Here we summarize PBEsol calculations in GPAW of the effective hole mass and band gap for 6 crystals of space group P312. All calculations start from structures relaxed with HSE06. The column with the mean atomic mass needs no calculation, since it follows from the formula.

```
crystal,hole mass (mₑ),band gap (eV),mean atomic mass (u)
GaWBiO6,0.5,1.50,62.06
GaBiTeO6,0.6,2.29,55.81
GaBiSeO6,0.6,1.80,50.41
SrMnWO6,1.7,1.61,46.93
GaBiSO6,0.6,2.40,45.20
SrMnTeO6,3.6,1.18,40.68
```

In this table, SrMnTeO6 has the largest effective hole mass, at 3.6 mₑ, and GaWBiO6 the smallest, at 0.5 mₑ. The effective hole mass and the mean atomic mass tend to move in opposite directions, so a larger effective hole mass usually comes with a lower mean atomic mass. The trend does not hold for SrMnWO6 and GaBiSO6. With 1.7 mₑ against 0.6 mₑ, SrMnWO6 has the larger effective hole mass, and still its mean atomic mass, at 46.93 u, is higher than that of GaBiSO6, at 45.20 u.